## Calculated formation energies for crystals that contain germanium

We calculated the formation energies of 15 crystals that contain germanium with PBEsol. The calculations were run in Quantum ESPRESSO, and the results are collected in the table below. The mean atomic mass is given from the formula of each crystal. No calculation of the structure enters it.

```
crystal             formation energy (eV/atom)  mean atomic mass (u)
Si2GeSb4 (P2_1/m)                         0.34                 87.98
SiGe5Sb8 (Pm)                             0.30                 97.52
RuOs3GeSn3 (P1)                           0.25                137.56
Si6GeSn5 (P31m)                           0.14                 69.56
Ge2Sb2Te5 (P-1)                          −0.06                114.09
Ge3SnTe4 (Pmmm)                          −0.12                105.88
Zr4Ge3Sn (P3m1)                          −0.14                 87.69
Co3Ge2Se2 (R-3m)                         −0.14                 68.57
Mo4SiGe7 (Pm)                            −0.29                 76.69
ZrPtGe3S7 (I4mm)                         −0.31                 60.72
NiPdGe2 (Pmn2_1)                         −0.40                 77.59
Nb2GeAs (P6_3/mmc)                       −0.41                 83.34
HfSi2GeSn2N8 (Cm)                        −0.48                 46.91
LiGeNO (Pca2_1)                          −1.27                 27.39
Na3Co3GeO8 (P2/m)                        −1.51                 29.76
```

The highest formation energy in the table belongs to Si2GeSb4 (0.34 eV/atom). The lowest formation energy belongs to Na3Co3GeO8 (−1.51 eV/atom). As a rule, crystals with a higher formation energy also have a higher mean atomic mass, though the tendency is not strict. One exception is Co3Ge2Se2. Its formation energy is higher than that of Nb2GeAs (−0.14 eV/atom against −0.41 eV/atom), yet its mean atomic mass is lower (68.57 u against 83.34 u). Another case that does not follow the tendency involves Si6GeSn5 and Zr4Ge3Sn. With 0.14 eV/atom, the formation energy of Si6GeSn5 is higher than the −0.14 eV/atom of Zr4Ge3Sn, while the mean atomic mass of Si6GeSn5 is lower, 69.56 u against 87.69 u. For the 3 crystals that contain antimony, the mean formation energy comes to 0.19 eV/atom. The remaining crystals give a mean of −0.39 eV/atom.